Computed minimum direct gap, electron affinity and ionisation energy of films that contain oxygen

For 11 films that contain oxygen, I calculated the minimum direct gap, electron affinity and ionisation energy with rev-vdW-DF2, using VASP. The values are collected below. These values refer to structures relaxed beforehand with r2SCAN.

```
crystal,crystal structure,film,minimum direct gap (eV),electron affinity (eV),ionisation energy (eV)
CaMoO4(001),I4_1/a,11.3 Å,3.307,4.28,7.59
Sc2O3(100),C2/m,22.5 Å,3.778,3.01,6.77
Zn3SO2(110),Cmc2_1,5.1 Å,1.982,4.49,6.43
CdGeO3(11-20),R-3c,5.3 Å,1.201,5.21,6.41
Ga2O3(0001),R-3c,6.7 Å,3.073,4.18,7.18
GeSnO4(010),Cmmm,6.6 Å,1.394,6.49,7.88
Ta2O5(010),Pmmn,6.5 Å,2.982,3.85,5.81
SiGeO4(001),P2_1/c,9.4 Å,2.670,4.68,7.35
ZnCdO2(11-20),P3m1,10.1 Å,0.635,5.26,5.89
SnSiO4(010),Cmmm,9.7 Å,1.437,5.79,7.19
ZrHfO4(010),Pc,10.5 Å,3.957,3.40,7.35
```

At the upper end of the minimum direct gap values is ZrHfO4(010) with 3.957 eV. At the lower end is ZnCdO2(11-20) with 0.635 eV. On the whole, the electron affinity runs against the minimum direct gap: where the minimum direct gap is larger, the electron affinity is usually smaller. An exception is CaMoO4(001): its minimum direct gap (3.307 eV) is larger than that of Ta2O5(010) (2.982 eV), yet its electron affinity (4.28 eV) is larger than that of Ta2O5(010) (3.85 eV).